# Bulk modulus, density and mean nearest-neighbour distance of crystals that contain nickel

Using LAMMPS with EAM, we computed the bulk modulus, density and mean nearest-neighbour distance of 16 crystals that contain nickel. The table gives the values.

```
crystal,structure,bulk modulus (GPa),density (g/cm³),mean nearest-neighbour distance (Å)
Al3CoNi2,P2/m,156,6.195,2.4471
Fe4Co3Ni,Im-3m,173,8.348,2.4564
Fe5Co4Ni,Cmmm,175,8.354,2.4545
Fe5Co2Ni3,P4/mmm,140,8.379,2.5136
Fe3Co3Ni2,P2/m,151,8.510,2.5101
Fe2Co3Ni3,Pmc2_1,160,8.627,2.5031
FeCo3Ni,Cm,166,8.674,2.5024
Fe2Co5Ni3,P3m1,167,8.697,2.5026
Fe3Co2Ni6Pd,Pm,154,8.952,2.4879
Fe3Co3Ni2Pd,P31m,151,8.963,2.5060
Fe3Ni7Pt2,Pmmm,180,11.762,2.5044
CoNi2Pt,Cmmm,200,13.297,2.5342
Co2NiCuPt2,Pmm2,196,14.454,2.5360
Fe2CoNi2Pt3,Cmmm,196,14.839,2.5455
Al2NiPt5,I4/mmm,233,15.604,2.7321
NiPt3W,Cm,234,18.809,2.6662
```

Crystals with a higher density mostly had a higher bulk modulus as well, though not in every case. Comparing Fe3Co3Ni2Pd with Fe5Co4Ni gave an exception. Fe3Co3Ni2Pd had a higher density, 8.963 g/cm³ against 8.354 g/cm³, and still a bulk modulus that was lower, 151 GPa against 175 GPa. The bulk modulus was highest for NiPt3W (234 GPa) and lowest for Fe5Co2Ni3 (140 GPa). We split the table into the 13 crystals that contain cobalt and the rest. Their mean bulk moduli were 168 GPa and 216 GPa.